Below are calculated values of the maximum zone-centre phonon frequency without LO shift, minimum optical phonon frequency and Poisson's ratio for 12 crystals of space group C2/m that contain copper. The method is EAM, and the program is LAMMPS. The mean atomic mass in the table was not calculated. It is taken from the formula.

```
crystal,"max. phonon at Γ, no LO shift (cm⁻¹)",min. optical phonon at Γ (cm⁻¹),Poisson's ratio,mean atomic mass (u)
Al3Cu,435,153.4,0.3177,36.12
Ta4Co7Cu,420,60.7,0.3347,99.99
CoNi2Cu,313,134.4,0.3037,59.97
Al5Cu,311,119.5,0.3315,33.08
CoNiCu,308,108.5,0.3027,60.39
Co3NiCu2,308,127.9,0.3183,60.43
Co2Cu,307,121.4,0.3248,60.47
CoCu3,290,112.7,0.3147,62.39
Cu2AgPt,240,84.2,0.3534,107.51
Co2Cu2Ag,232,124.5,0.3886,70.57
CoCuAg2,225,92.9,0.3577,84.55
CoCuAu2,208,86.3,0.3798,129.10
```

The maximum zone-centre phonon frequency without LO shift and the mean atomic mass tend to move in opposite directions. Where the maximum zone-centre phonon frequency without LO shift is higher, the mean atomic mass is mostly lower. Compare Ta4Co7Cu with Co2Cu. The maximum zone-centre phonon frequency without LO shift is higher for Ta4Co7Cu (420 cm⁻¹) than for Co2Cu (307 cm⁻¹). Still, the mean atomic mass of Ta4Co7Cu is higher, at 99.99 u against 60.47 u. Likewise, Cu2AgPt has a higher maximum zone-centre phonon frequency without LO shift than CoCuAg2 (240 cm⁻¹ and 225 cm⁻¹). Its mean atomic mass does not follow. It is higher, with 107.51 u for Cu2AgPt and 84.55 u for CoCuAg2. If only the 3 crystals that contain silver are counted, the mean maximum zone-centre phonon frequency without LO shift is 232 cm⁻¹. The other crystals give a mean of 322 cm⁻¹.